Calculated band gap, lattice parameter a and density: crystals of space group P3_221

The table below collects the band gap, lattice parameter a and density for 6 crystals of space group P3_221, computed with PBE+D3 in SIESTA. Mean atomic mass is different: there is no calculation behind it, just the chemical formula.

```
crystal	band gap (eV)	a (Å)	mean atomic mass (u)	density (g/cm³)
HgO	0.628	3.59	108	11.250
Se	0.345	4.07	79	5.269
S	1.612	4.27	32	2.252
HgTe	0.236	4.52	164	8.929
SiO2	5.847	4.86	20	2.707
GeO2	2.899	4.96	35	4.251
```

On the whole, band gap and mean atomic mass pull in opposite directions, in the sense that crystals whose band gap is larger mostly have a lower mean atomic mass. Take HgO and Se, though. The band gap of HgO is larger, 0.628 eV to 0.345 eV, but its mean atomic mass, at 108 u, is higher than the 79 u of Se. The 3 crystals that contain oxygen have a mean band gap of 3.125 eV, and the rest a mean of 0.731 eV.